### Maximum gap near the Fermi level and maximum atomic spin moment computed for point defects in crystals that contain calcium

For 6 point defects in crystals that contain calcium, maximum gap near the Fermi level and maximum atomic spin moment were calculated with rSCAN using VASP and are tabulated below. The crystal structures had been relaxed with r2SCAN before these calculations.

\begin{tabular}{lrrrr}
\hline
crystal & crystal structure & defect & max. gap near the Fermi level (eV) & max. spin moment of an atom (μB) \\
\hline
CaH2 & Pnma & H interstitial, cell of 25 atoms & 1.9 & 0.088 \\
CaCl2 & Pnnm & Te-doped, cell of 24 atoms & 3.0 & 0.463 \\
CaLi2SiO4 & I-42m & Ca-on-Li antisite, cell of 32 atoms & 5.5 & 0.217 \\
Ca4As2O & I4/mmm & 10\% Sn & 0.8 & 0.380 \\
CaLiN & Pnma & Ca-on-Li antisite, cell of 24 atoms & 1.6 & 0.106 \\
Na3CaYSe4 & P-43m & Ca-on-Y antisite, cell of 36 atoms & 3.0 & 0.085 \\
\hline
\end{tabular}

The maximum gap near the Fermi level ranges from 0.8 eV for Ca4As2O with 10% Sn to 5.5 eV for the Ca-on-Li antisite in CaLi2SiO4. No clear link between maximum atomic spin moment and maximum gap near the Fermi level appears in these data.